## Notes on crystals of space group P6_3/mmc that contain bismuth: density, minimum optical phonon frequency, maximum zone-centre phonon frequency without LO shift and lattice parameter a

Each row is one of 6 crystals of space group P6_3/mmc that contain bismuth. The columns hold the density, minimum optical phonon frequency, maximum zone-centre phonon frequency without LO shift and lattice parameter a. We calculated them in UPET 0.3.1 with PET-OMat-S.

```
crystal  density (g/cm³)  min. optical phonon at Γ (cm⁻¹)  max. phonon at Γ, no LO shift (cm⁻¹)  a (Å)
AlBiO3             7.173                               55                                 802.1   3.54
Sc2BiP             6.073                               50                                 321.0   3.84
ZrBi               9.190                               63                                 177.6   4.25
Pt2Bi3            13.228                               30                                 119.4   4.70
Li3Bi              4.493                               37                                 389.0   4.79
BaAgBi             7.316                               21                                 114.9   5.05
```

The highest minimum optical phonon frequency belongs to ZrBi (63 cm⁻¹). The lowest minimum optical phonon frequency belongs to BaAgBi (21 cm⁻¹). In most cases a higher minimum optical phonon frequency goes with a smaller lattice parameter a. Compare ZrBi with AlBiO3. The minimum optical phonon frequency is 63 cm⁻¹ for ZrBi and 55 cm⁻¹ for AlBiO3. By the tendency, you would expect the opposite of what we find: the lattice parameter a of ZrBi is larger, 4.25 Å against 3.54 Å.